**Computed volume per atom, maximum atomic spin moment and formation energy, crystals of three elements**

The table lists the volume per atom, maximum atomic spin moment and formation energy of 10 crystals of three elements, calculated with PBE+U in VASP.

| crystal | structure | volume per atom (Å³) | max. spin moment of an atom (μB) | formation energy (eV/atom) |
|---|---|---|---|---|
| GdCo12Cu | Fm-3c | 12.6 | 7.01 | -0.01 |
| Gd4Ni3C5 | C2/m | 15.2 | 6.93 | -0.28 |
| EuNi2Si | Pnma | 16.5 | 6.69 | -0.41 |
| Mn6GaO8 | R-3m | 14.7 | 4.54 | -1.74 |
| Mn2Ag14O9 | P3 | 16.4 | 4.53 | -0.50 |
| MnCoO3 | R-3 | 10.0 | 3.07 | -1.66 |
| K5Cr8O16 | P-1 | 13.7 | 2.94 | -2.17 |
| V4TlO8 | P1 | 12.1 | 1.84 | -2.34 |
| K4V2O5 | C2/c | 19.6 | 1.79 | -2.00 |
| Na2V6O13 | C2/m | 11.8 | 1.16 | -2.41 |

- The maximum atomic spin moment ranges from 1.16 μB for Na2V6O13 to 7.01 μB for GdCo12Cu.
- Where the maximum atomic spin moment is larger, the formation energy tends to be higher as well.
- Mn6GaO8 breaks this tendency: its maximum atomic spin moment is larger than that of Mn2Ag14O9 (4.54 μB against 4.53 μB), yet its formation energy is lower (-1.74 eV/atom against -0.50 eV/atom).
- Mn6GaO8 and Mn2Ag14O9 nearly match in maximum atomic spin moment (4.54 μB, 4.53 μB). In formation energy they clearly do not (-1.74 eV/atom, -0.50 eV/atom).